Computed degree of spin polarisation near the Fermi level and density of states near the Fermi level for crystals of four elements

Using SIESTA 5.4.2, the degree of spin polarisation near the Fermi level and density of states near the Fermi level of 15 crystals of four elements were calculated with LDA. The results are tabulated below. The crystal structures had been relaxed beforehand with PBEsol.

```
crystal      structure  degree of spin polarisation (%)  DOS within 0.2 eV of the Fermi level (states/eV per atom)
RbVCuN2          P-4m2                                1                                                       0.51
Ti3CrMoN5         I4mm                                2                                                       0.45
CoNiPtRu3         P4mm                                2                                                       1.40
CoNiPd2O4         P2/m                               23                                                       0.62
MnNi5CuPt         Pmmm                               24                                                       1.41
MnFe3Pd2Pt2       Pmmm                               35                                                       1.22
Sr2MnFeO6       P4/mmm                               38                                                       0.37
MnFeNi3Pd3        P2/m                               43                                                       0.72
Ti2Co2SiGe       P-6m2                               46                                                       1.29
HfCrRuN3          I4mm                               56                                                       0.52
Mg2Fe3Co3C2       P4mm                               60                                                       0.81
Co3NiCu5Pt        P4mm                               65                                                       1.12
ZnCoPb2O4       P4/mmm                               70                                                       0.52
Sr2TiCoO6       P4/mmm                               87                                                       0.43
CaCrMoO6          P312                              100                                                       0.56
```

The density of states near the Fermi level and the degree of spin polarisation near the Fermi level do not appear to be related in any clear way here. A mean density of states near the Fermi level of 1.29 states/eV per atom is found for the 4 crystals that contain platinum. For the others, the mean is 0.62 states/eV per atom.

A similar density of states near the Fermi level, 0.51 states/eV per atom for RbVCuN2 and 0.52 states/eV per atom for ZnCoPb2O4, is accompanied by a clearly different degree of spin polarisation near the Fermi level: 1 % and 70 % respectively. Of the listed crystals, MnNi5CuPt has the highest density of states near the Fermi level, at 1.41 states/eV per atom, and Sr2MnFeO6 the lowest, at 0.37 states/eV per atom.